### Films with (100) faces: mean nearest-neighbour distance and surface energy

Scope: 11 films with (100) faces. Quantities: mean nearest-neighbour distance and surface energy. All were calculated with SevenNet-l3i5 in SevenNet.

| crystal | crystal structure | film | mean nearest-neighbour distance (Å) | surface energy (J/m²) |
|---|---|---|---|---|
| InAuAsCl(100) | Pmn2_1 | 4.1 Å | 2.530 | 0.07 |
| ThOsSi3(100) | I4mm | 10.5 Å | 2.513 | 1.24 |
| Co2ReWP2(100) | Pmn2_1 | 7.6 Å | 2.284 | 1.85 |
| GaSb(100) | I-4m2 | 8.2 Å | 2.813 | 0.30 |
| Li3PSe2S2(100) | P-42_1m | 6.2 Å | 2.243 | 0.17 |
| NiSi(100) | Pnma | 7.8 Å | 2.298 | 1.90 |
| ScZrTaO6(100) | P4_2nm | 7.2 Å | 1.976 | 1.07 |
| TiRuO4(100) | Cmmm | 12.9 Å | 1.927 | 0.96 |
| MoP2(100) | C2/m | 7.4 Å | 2.398 | 1.32 |
| LaScO3(100) | Pnma | 8.6 Å | 2.125 | 1.00 |
| Ni5Pt(100) | Cmmm | 7.2 Å | 2.487 | 2.23 |

Ni5Pt(100) has the highest surface energy in the table, at 2.23 J/m². InAuAsCl(100) has the lowest, at 0.07 J/m². No clear link between the surface energy and the mean nearest-neighbour distance appears in these results.